The table below lists the elastic constant C12, elastic constant C44 and net spin moment per atom of 6 crystals of three elements, all calculated with PBEsol in VASP.

| crystal | structure | C12 (GPa) | C44 (GPa) | net moment per atom (μB) |
|---|---|---|---|---|
| FePdPt2 | P4/mmm | 211.4 | 109.2 | 1.1 |
| MnNi2Sb | Heusler | 161.9 | 83.4 | 1.0 |
| CrAgS2 | P-3m1 | 71.0 | 5.8 | 0.8 |
| Cr4C3N | Pm-3m | 130.0 | 95.0 | 0.6 |
| Co2NiSn | P4/mmm | 162.9 | 119.2 | 0.5 |
| MgCo3C | Pm-3m | 106.4 | 102.7 | 0.2 |

On the whole, the elastic constant C44 is higher where the elastic constant C12 is higher. An exception is found in MnNi2Sb and MgCo3C, where the crystal with the higher elastic constant C12, MnNi2Sb (161.9 GPa against 106.4 GPa), has the lower elastic constant C44, 83.4 GPa against 102.7 GPa.